Calculated values of defect formation energy and maximum gap near the Fermi level for point defects in crystals that contain boron

We calculated the defect formation energy and maximum gap near the Fermi level of 12 point defects in crystals that contain boron with PBE, running GPAW, and the values are set out in the table below.

```
crystal	crystal structure	defect	defect formation energy (eV)	max. gap near the Fermi level (eV)
NbBO4	I4_1/amd	O vacancy, cell of 35 atoms	4.94	1.916
BN	I-4m2	B-on-N antisite, −2% biaxial strain in the (001) plane, cell of 32 atoms	10.09	2.170
B6As	R-3m	As-on-B antisite (next to 6 B), cell of 28 atoms	4.64	1.028
BPO4	I-4	B vacancy, cell of 29 atoms	11.17	5.997
B4SbP3	P-43m	P-on-B antisite, cell of 32 atoms	2.77	0.244
B2SbAs	R3m	B vacancy (next to 3 As and 1 Sb), cell of 27 atoms	1.49	0.731
B5AsP2N2	Cm	B vacancy (site 2 of 5), cell of 39 atoms	1.06	0.739
B6P	R-3m	B vacancy (next to 6 B), cell of 27 atoms	4.53	0.764
BP	wurtzite	Cu interstitial, cell of 37 atoms	4.96	0.616
BAs	I-4m2	B-on-As antisite, −0.8% biaxial strain in the (001) plane, cell of 32 atoms	2.32	1.051
GaB2As3	Imm2	As-on-Ga antisite, cell of 30 atoms	1.96	0.218
InBO3	R-3c	O vacancy, cell of 39 atoms	5.32	2.075
```

The highest defect formation energy in the table was that of the B vacancy in BPO4, 11.17 eV, and the lowest was that of the B vacancy in B5AsP2N2, 1.06 eV. Crystals with a higher defect formation energy tended to have a larger maximum gap near the Fermi level as well.

One exception was the Cu interstitial in BP: its defect formation energy was higher than that of the B-on-As antisite in BAs (4.96 eV against 2.32 eV), yet its maximum gap near the Fermi level, 0.616 eV, was smaller than the 1.051 eV of the B-on-As antisite in BAs. The 5 crystals that contain arsenic had a mean defect formation energy of 2.29 eV, the others one of 6.25 eV. Each defect was neutral, and its energy was taken relative to the pure elements with which atoms were exchanged.